Table of density and mean nearest-neighbour distance: crystals of space group P4_12_12

Listed here are the density and mean nearest-neighbour distance of 8 crystals of space group P4_12_12, as obtained from PET-OMAD-S calculations run in UPET 0.3.1. The mean atomic mass is given by the formula of each crystal and was not computed.

| crystal | mean atomic mass (u) | density (g/cm³) | mean nearest-neighbour distance (Å) |
|---|---|---|---|
| CO2 | 14.7 | 3.2 | 1.37 |
| LiAlO2 | 16.5 | 2.6 | 1.81 |
| SiO2 | 20.0 | 2.2 | 1.62 |
| GeO2 | 34.9 | 3.9 | 1.75 |
| GeF2 | 36.9 | 3.7 | 1.89 |
| SnF2 | 52.2 | 4.9 | 2.12 |
| SiSe2 | 62.0 | 4.1 | 2.27 |
| BaPt2S3 | 103.9 | 7.4 | 2.44 |

The largest mean nearest-neighbour distance in the table belongs to BaPt2S3, at 2.44 Å. The smallest belongs to CO2, at 1.37 Å. On the whole, a larger mean nearest-neighbour distance goes together with a higher mean atomic mass in this table. Compare LiAlO2 with SiO2. The mean nearest-neighbour distance of LiAlO2 is larger (1.81 Å against 1.62 Å), while its mean atomic mass is lower (16.5 u against 20.0 u), contrary to the tendency. Going down a group in the series CO2 1.37 Å, SiO2 1.62 Å, GeO2 1.75 Å, the mean nearest-neighbour distance increases at every step.